**Formation energy, mean nearest-neighbour distance and maximum zone-centre phonon frequency without LO shift of crystals that contain boron: calculated values**

The table below lists the formation energy, mean nearest-neighbour distance and maximum zone-centre phonon frequency without LO shift of 11 crystals that contain boron. All values were calculated with PET-OMat-S in UPET.

| crystal | structure | formation energy (eV/atom) | mean nearest-neighbour distance (Å) | max. phonon at Γ, no LO shift (cm⁻¹) |
|---|---|---|---|---|
| AlIn3B2N6 | P31m | -0.109 | 1.770 | 1022 |
| Ga2In3BN6 | Cm | -0.121 | 1.889 | 957 |
| In2B2AsN3 | Pmm2 | 0.087 | 1.864 | 918 |
| CrCoB8 | P2/m | -0.180 | 1.787 | 878 |
| HfB2 | P6/mmm | -1.001 | 2.049 | 788 |
| ReB2 | P6_3/mmc | -0.423 | 1.961 | 774 |
| ScB4P5 | R3m | -0.354 | 2.030 | 771 |
| Li3Nb2Ir3B | R3m | -0.175 | 2.184 | 713 |
| GaBSbP3 | P3m1 | 0.095 | 2.209 | 632 |
| Al2GaTlBAs5 | R3m | -0.056 | 2.400 | 595 |
| Zr6Sn2B | P-62m | -0.474 | 2.794 | 462 |

Crystals with a larger mean nearest-neighbour distance generally have a lower maximum zone-centre phonon frequency without LO shift, although the relation is not strict. Ga2In3BN6 and CrCoB8 do not follow the tendency. The mean nearest-neighbour distance is 1.889 Å for Ga2In3BN6 and 1.787 Å for CrCoB8, so larger for Ga2In3BN6, while the maximum zone-centre phonon frequency without LO shift of Ga2In3BN6 (957 cm⁻¹) is higher than that of CrCoB8 (878 cm⁻¹). The highest maximum zone-centre phonon frequency without LO shift in the table belongs to AlIn3B2N6, with 1022 cm⁻¹. The lowest maximum zone-centre phonon frequency without LO shift is that of Zr6Sn2B, with 462 cm⁻¹.